For 16 crystals that contain tin, we calculated the density, mean nearest-neighbour distance and formation energy with LDA, running GPAW. Here is what came out. We did not calculate the mean atomic mass. It is simply worked out from the formula.

```
crystal       structure  density (g/cm³)  mean atomic mass (u)  mean nearest-neighbour distance (Å)  formation energy (eV/atom)
NaLaSn2O6         Fm-3m             6.53                 49.53                                 2.15                      −2.354
AgAu2Sn           P-6m2            12.53                155.13                                 2.75                      −0.007
Cu2AgSn              Pm             9.89                 88.42                                 2.63                       0.025
GeSnS2           P4/mmm             5.08                 63.86                                 2.75                      −0.402
Ge7Sn              Pmm2             5.52                 78.39                                 2.46                       0.034
Si14SnPb          P-42m             3.49                 44.94                                 2.38                       0.114
GeSn          NiAs type             6.98                 95.67                                 2.84                       0.151
WSnO5              I4mm             5.06                 54.65                                 1.83                      −2.025
Cu2GeSnO6            R3             6.77                 41.44                                 1.94                      −1.378
HfSiSnO6             P2             3.97                 46.81                                 1.75                      −2.642
CdCu2SnSe2S2       Fmm2             5.58                 72.53                                 2.34                      −0.420
SnF2           fluorite             5.59                 52.24                                 2.47                      −2.349
GeSnTe2             R3m             6.72                111.63                                 2.95                      −0.177
SnSiO4            F-43m             2.66                 35.13                                 1.66                      −2.209
WSnS4             P-6m2             6.33                 71.80                                 2.48                      −0.531
Sr2TiSnO6          I4/m             6.00                 43.78                                 2.07                      −3.069
```

As a rough rule here, the higher the mean atomic mass, the larger the mean nearest-neighbour distance. Compare WSnO5 with Si14SnPb. The mean atomic mass is higher for WSnO5 (54.65 u against 44.94 u), but the mean nearest-neighbour distance of WSnO5 is smaller (1.83 Å against 2.38 Å). None of the other crystals reaches the mean nearest-neighbour distance of GeSnTe2, which is 2.95 Å, and none goes below that of SnSiO4, which is 1.66 Å.